The table lists the band gap, mean nearest-neighbour distance and surface energy of 8 films with (10-10) faces, calculated with PBE+D3(BJ) in CP2K.

```
crystal               crystal structure    film  band gap (eV)  mean nearest-neighbour distance (Å)  surface energy (J/m²)
Al2GaB3P3N3(10-10)                 P31m   4.8 Å           1.58                               1.6900                  1.778
CuSn(10-10)                   NiAs type   3.6 Å           0.00                               2.5767                  0.991
CdSe(10-10)                    wurtzite   3.7 Å           1.83                               2.6132                  0.364
CdS(10-10)                     wurtzite  14.3 Å           1.37                               2.5143                  0.518
LiCl(10-10)                    wurtzite   6.8 Å           5.91                               2.2753                  0.371
SnO2(10-10)                      P3_121   7.6 Å           1.13                               1.9977                  0.970
ZnO(10-10)                     wurtzite   5.6 Å           1.35                               1.8986                  1.065
AlGa2In3As3P3(10-10)               P31m   6.2 Å           0.94                               2.4469                  0.663
```

At 2.6132 Å, the mean nearest-neighbour distance of CdSe(10-10) is the largest in the set. That of Al2GaB3P3N3(10-10), 1.6900 Å, is the smallest. Across the table, the mean nearest-neighbour distance generally falls as the surface energy rises. The tendency does not hold for CuSn(10-10) and LiCl(10-10). The surface energy of CuSn(10-10) is higher, 0.991 J/m² against 0.371 J/m², but its mean nearest-neighbour distance, 2.5767 Å, is larger than that of LiCl(10-10), 2.2753 Å.